## Results for films with (11-20) faces: electron affinity, ionisation energy and minimum direct gap

The table below lists the electron affinity, ionisation energy and minimum direct gap of 9 films with (11-20) faces, calculated with PBEsol in Quantum ESPRESSO.

| crystal | crystal structure | film | electron affinity (eV) | ionisation energy (eV) | minimum direct gap (eV) |
|---|---|---|---|---|---|
| ScInO3(11-20) | P3m1 | 8.4 Å | 3.787 | 5.93 | 2.237 |
| ZnCdSeS(11-20) | R3m | 4.1 Å | 3.682 | 5.90 | 2.215 |
| MgAlGaO4(11-20) | R3m | 7.9 Å | 3.301 | 5.81 | 2.506 |
| In5SbAs4(11-20) | R3m | 4.4 Å | 3.657 | 5.04 | 1.552 |
| In2TeC(11-20) | R3m | 3.9 Å | 3.926 | 5.04 | 1.277 |
| InCuO2(11-20) | P6_3/mmc | 6.6 Å | 4.337 | 4.71 | 0.395 |
| CdPb3S4(11-20) | R-3m | 10.2 Å | 4.111 | 4.68 | 0.623 |
| Bi(11-20) | R-3m | 6.8 Å | 4.343 | 4.50 | 0.269 |
| BaHfS3(11-20) | P3m1 | 8.9 Å | 2.533 | 4.31 | 1.887 |

Crystals with a larger minimum direct gap tend to have a smaller electron affinity, although the relation is not strict. A counterexample is provided by ScInO3(11-20) and In5SbAs4(11-20). The former has the larger minimum direct gap, 2.237 eV as opposed to 1.552 eV, but the larger electron affinity, 3.787 eV as opposed to 3.657 eV. Among the entries, MgAlGaO4(11-20) has the largest minimum direct gap, at 2.506 eV, and Bi(11-20) has the smallest minimum direct gap, at 0.269 eV.